### Crystals that contain cadmium: Poisson's ratio, elastic constant C11, bulk modulus and volume per atom

The table below lists the Poisson's ratio, elastic constant C11, bulk modulus and volume per atom of 8 crystals that contain cadmium, all of which I calculated with PET-OMat-S in UPET.

| crystal | Poisson's ratio | C11 (GPa) | bulk modulus (GPa) | volume per atom (Å³) |
|---|---|---|---|---|
| CdHgTeS (P3m1) | 0.3939 | 53.0 | 39.19 | 31.6 |
| Cd4Se3S (P3m1) | 0.3498 | 68.3 | 46.72 | 28.9 |
| In2CdSiAs4 (I-42m) | 0.2781 | 79.4 | 53.47 | 27.2 |
| AlCd2AgS4 (I-42m) | 0.3563 | 72.2 | 56.94 | 23.8 |
| CdNiSn2 (P-3m1) | 0.3061 | 103.7 | 63.71 | 21.9 |
| Ti3CdC (Pm-3m) | 0.2178 | 292.6 | 140.74 | 15.3 |
| ZnCdO2 (P4/mmm) | 0.3440 | 204.1 | 137.18 | 12.2 |
| Mg2ZnCdO4 (R-3m) | 0.2909 | 258.4 | 146.28 | 10.8 |

- No crystal here exceeds the volume per atom of CdHgTeS, which is 31.6 Å³, and none falls below that of Mg2ZnCdO4, which is 10.8 Å³.
- Where one crystal has a higher bulk modulus than another, its volume per atom is usually smaller.
- The tendency does not hold for Ti3CdC and ZnCdO2: with 140.74 GPa the bulk modulus of Ti3CdC is higher than the 137.18 GPa of ZnCdO2, while the volume per atom of Ti3CdC, 15.3 Å³, is larger than that of ZnCdO2, 12.2 Å³.
- I compared the 3 crystals that contain sulfur with the remainder. Their mean volume per atom is 28.1 Å³, that of the others 17.5 Å³.